The table lists the density, bulk modulus and shear modulus of 7 crystals of two elements. The values were calculated with MS2 in GPAW.

```json
[
  {"crystal": "PbS (rock salt)", "density (g/cm³)": 7.593, "bulk modulus (GPa)": 59, "shear modulus (GPa)": 32.02},
  {"crystal": "CeS (rock salt)", "density (g/cm³)": 6.356, "bulk modulus (GPa)": 95, "shear modulus (GPa)": 51.09},
  {"crystal": "CdTe (wurtzite)", "density (g/cm³)": 5.825, "bulk modulus (GPa)": 41, "shear modulus (GPa)": 13.79},
  {"crystal": "LaS (rock salt)", "density (g/cm³)": 5.642, "bulk modulus (GPa)": 87, "shear modulus (GPa)": 42.02},
  {"crystal": "GeS (rock salt)", "density (g/cm³)": 4.466, "bulk modulus (GPa)": 70, "shear modulus (GPa)": 51.64},
  {"crystal": "SiGe (Pmma)", "density (g/cm³)": 3.916, "bulk modulus (GPa)": 89, "shear modulus (GPa)": 62.20},
  {"crystal": "Mg2Sn (antifluorite)", "density (g/cm³)": 3.595, "bulk modulus (GPa)": 45, "shear modulus (GPa)": 26.47}
]
```

Knowing the density of a crystal in this table says little about its shear modulus.